Crystals of three elements with their calculated density, formation energy and density of states near the Fermi level

Listed are 7 crystals of three elements and their density, formation energy and density of states near the Fermi level. The calculations used PBE and were carried out in VASP 6.6.1. Unlike the other columns, the mean atomic mass needs no calculation. The formula fixes it.

```
crystal          mean atomic mass (u)  density (g/cm³)  formation energy (eV/atom)  DOS within 0.2 eV of the Fermi level (states/eV per atom)
Cd5Te4Se (C2/m)                   115             6.85                     -0.3150                                                       0.32
TiNb2Mo5 (Cm)                      89             9.08                     -0.0995                                                       0.69
AlSb3As4 (Pmm2)                    86             5.68                     -0.0139                                                       0.19
CuPbP2 (I-42d)                     83             6.03                      0.1431                                                       0.51
AlCu6Rh (P-6m2)                    64             8.42                     -0.0843                                                       0.38
VRuSi (P-62m)                      60             7.29                     -0.4746                                                       1.10
CuGeO2 (Cmc2_1)                    42             5.68                     -0.7810                                                       0.32
```

Among these crystals, VRuSi has the highest density of states near the Fermi level (1.10 states/eV per atom) and AlSb3As4 the lowest density of states near the Fermi level (0.19 states/eV per atom). The density of states near the Fermi level mostly follows the density. A higher density usually comes with a higher density of states near the Fermi level. Compare Cd5Te4Se with CuPbP2. With 6.85 g/cm³ against 6.03 g/cm³, Cd5Te4Se has the higher density. Its density of states near the Fermi level, however, is lower, at 0.32 states/eV per atom against 0.51 states/eV per atom.